### The minimum direct gap and formation energy of crystals that contain selenium

For 6 crystals that contain selenium, the table gives the minimum direct gap and formation energy as calculated with PBEsol. The calculations were run in GPAW 26.7.0. The mean atomic mass is taken from the formula of each crystal and does not come from the calculations.

```
crystal    structure  minimum direct gap (eV)  mean atomic mass (u)  formation energy (eV/atom)
GePbSeS3          P1                     0.68                  75.8                      -0.151
GaInSe2       Pmn2_1                     1.07                  85.6                      -0.473
AlAu2BSe4        I-4                     0.29                  93.5                      -0.186
Pb2TeSe5        C2/c                     0.46                 117.1                      -0.151
BaSeO4         F-43m                     3.44                  46.7                      -1.537
Mg3TeSeS        Imm2                     2.01                  51.9                      -1.124
```

The formation energy mostly runs against the minimum direct gap, so that a larger minimum direct gap tends to come with a lower formation energy. This does not hold for GePbSeS3 and AlAu2BSe4. Although GePbSeS3 has the larger minimum direct gap of the two (0.68 eV against 0.29 eV), its formation energy is higher, at -0.151 eV/atom against -0.186 eV/atom. Not every crystal considered here is necessarily one that can be made, and calculations like these do not settle the question. Some exist only on paper.